Listed here are degree of spin polarisation near the Fermi level and density for 9 crystals of two elements. The values were obtained from calculations with SCAN in VASP.

| crystal | structure | degree of spin polarisation (%) | density (g/cm³) |
|---|---|---|---|
| Ta2Co | antifluorite | 41.76 | 13.8 |
| CoPt | CsCl type | 74.83 | 15.6 |
| AgRu | WC type | 4.45 | 11.3 |
| CoCu2 | fluorite | 17.67 | 7.5 |
| TiAl | WC type | 26.45 | 3.8 |
| CoW | CsCl type | 15.11 | 15.2 |
| CoPt | R-3m | 61.24 | 16.3 |
| FePt | P4/mmm | 51.97 | 15.5 |
| CoMo | CsCl type | 11.22 | 9.6 |

Of the listed crystals, CoPt (CsCl type) has the highest degree of spin polarisation near the Fermi level, at 74.83 %, and AgRu the lowest, at 4.45 %. Crystals with a higher density mostly have a higher degree of spin polarisation near the Fermi level as well. One exception is given by AgRu and TiAl, with values of density of 11.3 g/cm³ and 3.8 g/cm³ and values of degree of spin polarisation near the Fermi level of 4.45 % and 26.45 %. Here the crystal with the higher density, AgRu, has the lower degree of spin polarisation near the Fermi level.